I ran PET-OMat-S+D3(BJ) calculations in UPET on 9 films that contain indium, and the table below collects their mean nearest-neighbour distance and surface energy.

| crystal | crystal structure | film | mean nearest-neighbour distance (Å) | surface energy (J/m²) |
|---|---|---|---|---|
| In3SbP2(11-20) | P3m1 | 8.7 Å | 2.60 | 0.60 |
| GaInN2(100) | Pmn2_1 | 5.1 Å | 1.95 | 1.69 |
| In2AsN(100) | Pmn2_1 | 5.8 Å | 2.25 | 0.74 |
| InAlSb2(11-20) | R3m | 6.7 Å | 2.71 | 0.62 |
| Al3InSb2P2(010) | Cm | 6.3 Å | 2.45 | 0.82 |
| In4SbAs3(11-20) | P3m1 | 11.1 Å | 2.67 | 0.54 |
| GaInP2(100) | Pmn2_1 | 8.0 Å | 2.40 | 0.88 |
| In2O3(10-11) | R-3c | 6.9 Å | 2.12 | 1.11 |
| ScAl2InN4(11-20) | P3m1 | 8.3 Å | 1.94 | 1.76 |

For mean nearest-neighbour distance, the range runs from 1.94 Å for ScAl2InN4(11-20) up to 2.71 Å for InAlSb2(11-20). Crystals with a larger mean nearest-neighbour distance mostly have a lower surface energy, though not in every case. Compare InAlSb2(11-20) with In3SbP2(11-20): InAlSb2(11-20) has the larger mean nearest-neighbour distance (2.71 Å versus 2.60 Å), but a surface energy (0.62 J/m²) that is higher than that of In3SbP2(11-20) (0.60 J/m²).